For 9 crystals of two elements, the Fermi velocity and density of states near the Fermi level listed here were calculated with rev-vdW-DF2, using VASP 6.6.1. All structures had first been relaxed with PBE. Only the mean atomic mass was not calculated, since it follows directly from the formula.

```
crystal             mean Fermi velocity (×10⁵ m/s)  DOS within 0.2 eV of the Fermi level (states/eV per atom)  mean atomic mass (u)
CoCu (Cmmm)                                   3.09                                                      1.052                  61.2
ScPt3 (Cu3Au type)                            3.84                                                      0.710                 157.5
CuIr (Cmmm)                                   4.10                                                      1.032                 127.9
ScAg (CsCl type)                              4.21                                                      0.867                  76.4
TaGa3 (I4/mmm)                                4.43                                                      0.237                  97.5
ZrIr3 (Cu3Au type)                            5.02                                                      0.710                 167.0
CuPt (Cmmm)                                   7.55                                                      0.431                 129.3
WMo (Cmmm)                                    7.59                                                      0.554                 139.9
Si2Sn (I4/mmm)                               11.70                                                      0.469                  58.3
```

With 1.052 states/eV per atom, CoCu has the highest density of states near the Fermi level in the table, and TaGa3 has the lowest, at 0.237 states/eV per atom. As a rule, the density of states near the Fermi level tends to be lower where the Fermi velocity is higher. Against this tendency, WMo has a higher Fermi velocity than TaGa3 (7.59 ×10⁵ m/s against 4.43 ×10⁵ m/s) but a higher density of states near the Fermi level (0.554 states/eV per atom against 0.237 states/eV per atom). For the 3 crystals that contain copper, the density of states near the Fermi level averages 0.838 states/eV per atom, whereas the other crystals average 0.591 states/eV per atom.